Using VASP and the HF method, we computed the volume per atom and density for 10 crystals of two elements, and the table gathers them in one place.

<table>
<tr><th>crystal</th><th>structure</th><th>volume per atom (Å³)</th><th>density (g/cm³)</th></tr>
<tr><td>MgO</td><td>rock salt</td><td>9.2</td><td>3.65</td></tr>
<tr><td>AlN</td><td>wurtzite</td><td>10.3</td><td>3.29</td></tr>
<tr><td>SiO</td><td>CsCl type</td><td>11.7</td><td>3.14</td></tr>
<tr><td>CaO</td><td>rock salt</td><td>14.4</td><td>3.24</td></tr>
<tr><td>SiF</td><td>CsCl type</td><td>15.2</td><td>2.57</td></tr>
<tr><td>TiAl</td><td>CsCl type</td><td>16.8</td><td>3.70</td></tr>
<tr><td>HfGe</td><td>CsCl type</td><td>20.0</td><td>10.41</td></tr>
<tr><td>InAs</td><td>zinc blende</td><td>29.0</td><td>5.44</td></tr>
<tr><td>SnTe</td><td>CsCl type</td><td>32.1</td><td>6.37</td></tr>
<tr><td>HgTe</td><td>zinc blende</td><td>36.7</td><td>7.42</td></tr>
</table>

The volume per atom ranges from 9.2 Å³ for MgO up to 36.7 Å³ for HgTe. There is a general tendency in the table for a larger volume per atom to go along with a higher density. Compare SiF and MgO: the volume per atom is larger for SiF (15.2 Å³, against 9.2 Å³), while the density is lower (2.57 g/cm³, against 3.65 g/cm³). A simple relation links these quantities. The density equals the mean atomic mass over the volume per atom, and when these are given in u and Å³, a factor of 1.6605 converts the result to g/cm³. If we separate the 3 crystals that contain oxygen from the rest, the mean volume per atom comes to 11.8 Å³ for that group and 22.9 Å³ for the others.